The table lists mean nearest-neighbour distance and density for 15 crystals of space group Fddd, calculated with PET-OMAD-S in UPET 0.3.1. The mean atomic mass depends only on the formula of a crystal and is therefore not part of the calculated results.

| crystal | mean nearest-neighbour distance (Å) | mean atomic mass (u) | density (g/cm³) |
|---|---|---|---|
| SiO2 | 1.617 | 20.0 | 2.40 |
| RbC8 | 1.621 | 20.2 | 2.54 |
| VSi2 | 2.457 | 35.7 | 4.75 |
| ZrSi2 | 2.660 | 49.1 | 5.02 |
| Al2Ru | 2.565 | 51.7 | 6.27 |
| Na2Pd3Se4 | 2.597 | 75.7 | 5.70 |
| K2Pd3Se4 | 2.672 | 79.3 | 5.29 |
| Cs2TaAgS4 | 2.624 | 85.4 | 4.51 |
| Rb2Pd3Se4 | 2.706 | 89.6 | 5.63 |
| Cs2NbCuSe4 | 2.719 | 92.3 | 4.72 |
| VSn2 | 2.755 | 96.1 | 8.14 |
| Cs2Pd3Se4 | 2.737 | 100.1 | 5.89 |
| HfGe2 | 2.713 | 107.9 | 10.38 |
| ZrSb2 | 3.052 | 111.6 | 8.22 |
| AgAuTe | 2.675 | 144.1 | 9.36 |

There is a general tendency for a higher mean atomic mass to go with a larger mean nearest-neighbour distance. The comparison of AgAuTe with VSn2 runs against the tendency: the mean atomic mass of AgAuTe is higher (144.1 u against 96.1 u), whereas its mean nearest-neighbour distance is smaller (2.675 Å against 2.755 Å). The series Na2Pd3Se4 2.597 Å, K2Pd3Se4 2.672 Å, Rb2Pd3Se4 2.706 Å, Cs2Pd3Se4 2.737 Å differs in a single element, taken from successive rows of one group, and its mean nearest-neighbour distance grows with every step. The mean nearest-neighbour distance ranges from 1.617 Å for SiO2 to 3.052 Å for ZrSb2.